### Results for crystals that contain hafnium: heat capacity at 300 K, Grüneisen parameter, Poisson's ratio and maximum zone-centre phonon frequency without LO shift

The table covers 20 crystals that contain hafnium. Their heat capacity at 300 K, Grüneisen parameter, Poisson's ratio and maximum zone-centre phonon frequency without LO shift were obtained from calculations with PET-OMAD-S in UPET 0.3.1.

```
crystal	structure	isobaric heat capacity at 300 K (J/(K·mol of atoms))	Grüneisen parameter at 300 K	Poisson's ratio	max. phonon at Γ, no LO shift (cm⁻¹)
HfO2	I4_1/amd	19	0.7	0.4257	639.03
HfSiO4	I4_1/a	17	1.2	0.2998	876.29
HfSiS	P4/nmm	22	1.4	0.2372	373.06
HfNiSn	half-Heusler	24	1.5	0.2601	222.58
ZrHf3N4	P4/mmm	20	1.5	0.2568	533.36
HfFeSi	Pnma	22	1.6	0.2887	422.90
HfPdSn	half-Heusler	24	1.6	0.3299	186.19
HfNi	Cmcm	24	1.7	0.3534	219.13
Sc3HfN4	Pm-3m	19	1.7	0.1653	544.15
HfWSi	Pnma	23	1.7	0.2455	413.04
HfTa3C4	P4/mmm	19	1.7	0.2634	658.23
LiHfPd2	Heusler	23	1.7	0.4328	377.19
Zr3HfN4	Pm-3m	20	1.8	0.2613	513.60
HfAl	Cmcm	23	1.8	0.2049	390.27
HfSnSe	P4/nmm	24	1.8	0.2915	229.81
Hf3TiN4	P4/mmm	20	1.9	0.2402	643.61
Hf2Ge	I4/mcm	24	1.9	0.2514	226.89
HfAu	P4/nmm	25	1.9	0.3032	151.73
HfPtSi	Pnma	23	2.0	0.2868	381.21
HfNiRuSi2	I-4m2	22	2.0	0.3034	532.68
```

In the table, Sc3HfN4 has the lowest Poisson's ratio, 0.1653, and LiHfPd2 the highest, 0.4328. No systematic dependence of the Poisson's ratio on the maximum zone-centre phonon frequency without LO shift is apparent.